We calculated the mean nearest-neighbour distances of 9 crystals that contain iridium with PBEsol, using VASP 6.6.1. The table shows the results. The mean atomic mass was not calculated with the method above. It follows from the chemical formula.

| crystal | structure | mean atomic mass (u) | mean nearest-neighbour distance (Å) |
|---|---|---|---|
| MnIr | P4/mmm | 123.6 | 2.596 |
| Al2CuPt2Ir | P-4m2 | 116.6 | 2.511 |
| Co4Ir2WMo | Amm2 | 112.5 | 2.538 |
| NiIrGe | P6_3/mmc | 107.8 | 2.449 |
| Ir2SbAsS2 | P2_1 | 107.5 | 2.396 |
| AlCuIr | Imma | 94.2 | 2.455 |
| Ir3RuO8 | Immm | 67.1 | 1.953 |
| NiIrRu2Si8 | P2/m | 56.5 | 2.375 |
| Li2IrReO6 | R3 | 48.8 | 1.920 |

The largest mean nearest-neighbour distance belongs to MnIr, at 2.596 Å, while Li2IrReO6 has the smallest, at 1.920 Å. As a tendency, the mean nearest-neighbour distance increases with the mean atomic mass, so crystals with a higher mean atomic mass mostly show a larger mean nearest-neighbour distance. Al2CuPt2Ir goes against this tendency: its mean atomic mass is higher than that of Co4Ir2WMo (116.6 u against 112.5 u), yet its mean nearest-neighbour distance is smaller (2.511 Å against 2.538 Å).